None of the values below were measured. The mean nearest-neighbour distance and surface energy of these 11 films with (10-10) faces were calculated with SevenNet-l3i5 in SevenNet 0.13.0.

| crystal | crystal structure | film | mean nearest-neighbour distance (Å) | surface energy (J/m²) |
|---|---|---|---|---|
| HfTi2CN2(10-10) | P-3m1 | 5.4 Å | 1.9796 | 2.587 |
| Ti4Al2CN(10-10) | P-3m1 | 10.4 Å | 2.2403 | 1.999 |
| MgZnO2(10-10) | R-3m | 4.3 Å | 1.9170 | 1.653 |
| GaN(10-10) | wurtzite | 8.3 Å | 1.8955 | 1.519 |
| Pt2Ge(10-10) | P-62m | 5.9 Å | 2.5607 | 1.123 |
| InAuO2(10-10) | R-3m | 4.8 Å | 2.0386 | 1.100 |
| Al6SeC3S2(10-10) | P31m | 10.4 Å | 2.0153 | 0.917 |
| CoNiAs2(10-10) | P-3m1 | 9.4 Å | 2.3538 | 0.871 |
| Cu3AuSn4(10-10) | P-3m1 | 10.8 Å | 2.6187 | 0.531 |
| AuSn(10-10) | NiAs type | 3.8 Å | 2.8281 | 0.275 |
| HgTe(10-10) | P3_121 | 10.9 Å | 2.7502 | 0.085 |

AuSn(10-10) tops the list for mean nearest-neighbour distance with 2.8281 Å, while GaN(10-10) comes last with 1.8955 Å. As a rule, the surface energy falls as the mean nearest-neighbour distance rises in this table.

HfTi2CN2(10-10) and GaN(10-10) go against this tendency. HfTi2CN2(10-10) has the larger mean nearest-neighbour distance (1.9796 Å against 1.8955 Å), yet its surface energy is higher than that of GaN(10-10): 2.587 J/m² compared with 1.519 J/m². Take HfTi2CN2(10-10) and Al6SeC3S2(10-10). Their mean nearest-neighbour distances almost coincide at 1.9796 Å and 2.0153 Å, but their surface energies, 2.587 J/m² and 0.917 J/m², are clearly apart.